Results for crystals of three elements: shear modulus, formation energy and transverse speed of sound

For 17 crystals of three elements, the shear modulus, formation energy and transverse speed of sound were calculated with PET-OMat-S, using UPET, and are collected in the table.

```
crystal,structure,shear modulus (GPa),formation energy (eV/atom),transverse speed of sound (km/s)
Zn5HgS6,Pm,29.81,-0.69,2.52
Al5RhW2,P4/mmm,67.99,-0.13,2.86
Na3BSe3,C2/c,10.70,-0.80,1.86
AlFe2Sn,P-3m1,64.74,0.01,2.88
Al2Cu2Pt,R3m,44.71,-0.26,2.24
HfGe2N4,Cc,89.94,-0.53,3.47
Al6As5P,Cm,40.87,-0.50,3.47
FeCoPd,Imm2,106.94,0.04,3.23
Ta5Al2C3,R-3m,124.56,-0.58,3.24
YGaAu,P6_3/mmc,41.24,-0.81,2.10
CoCuAg2,P-6m2,36.25,0.29,1.95
Hf5TaN6,P2/m,125.48,-1.66,3.00
Co2Ni3Cu2,Cm,79.52,0.05,2.97
Cd5Se2S3,I-4m2,16.85,-0.63,1.85
InFe6Pb5,Imm2,27.38,0.30,1.62
NiPtAs4,P2_1/c,61.08,-0.36,2.63
ZrTaN2,P-3m1,134.30,-1.18,3.54
```

Where the shear modulus is higher, the transverse speed of sound is usually higher too. Not all crystals follow this pattern. For Al5RhW2, the shear modulus is 67.99 GPa and thus higher than the 40.87 GPa of Al6As5P, while the transverse speed of sound of Al5RhW2 (2.86 km/s) is lower than that of Al6As5P (3.47 km/s). At the top of the range in transverse speed of sound stands ZrTaN2 with 3.54 km/s. At the bottom stands InFe6Pb5 with 1.62 km/s.